## Ionisation energy, band gap and electron affinity computed for films with (001) faces

Listed below are the ionisation energy, band gap and electron affinity of 12 films with (001) faces, as calculated using r2SCAN and the unnamed code.

| crystal | crystal structure | film | ionisation energy (eV) | band gap (eV) | electron affinity (eV) |
|---|---|---|---|---|---|
| NaMgF3(001) | Pnma | 8.0 Å | 8.40 | 6.7 | 1.7 |
| BaMoO4(001) | I4_1/a | 6.3 Å | 6.98 | 4.4 | 2.5 |
| Li2HIO(001) | Pnma | 9.7 Å | 6.02 | 4.4 | 1.6 |
| Na2Be2O3(001) | P2_1/c | 9.8 Å | 4.91 | 3.7 | 1.2 |
| SiO2(001) | rutile | 16.2 Å | 6.90 | 3.4 | 3.5 |
| HfO2(001) | rutile | 4.8 Å | 4.94 | 3.1 | 1.9 |
| Ge(001) | diamond | 5.7 Å, H-capped | 5.27 | 2.3 | 3.0 |
| NaSb(001) | P2_1/c | 5.5 Å | 3.68 | 1.5 | 2.2 |
| PbS(001) | rock salt | 14.8 Å | 4.43 | 1.1 | 3.3 |
| PbSe(001) | rock salt | 9.4 Å | 4.63 | 1.1 | 3.5 |
| ScN(001) | rock salt | 6.8 Å | 3.63 | 0.5 | 3.1 |
| ZnSb(001) | Pbca | 12.1 Å | 4.70 | 0.5 | 4.2 |

- Those 5 crystals that contain oxygen show a mean band gap of 3.8 eV, whereas the others show 2.0 eV.
- The data suggest that the ionisation energy is generally higher in crystals whose band gap is larger.
- An exception is NaSb(001): its band gap (1.5 eV) is larger than that of ZnSb(001) (0.5 eV), yet its ionisation energy (3.68 eV) is lower than that of ZnSb(001) (4.70 eV).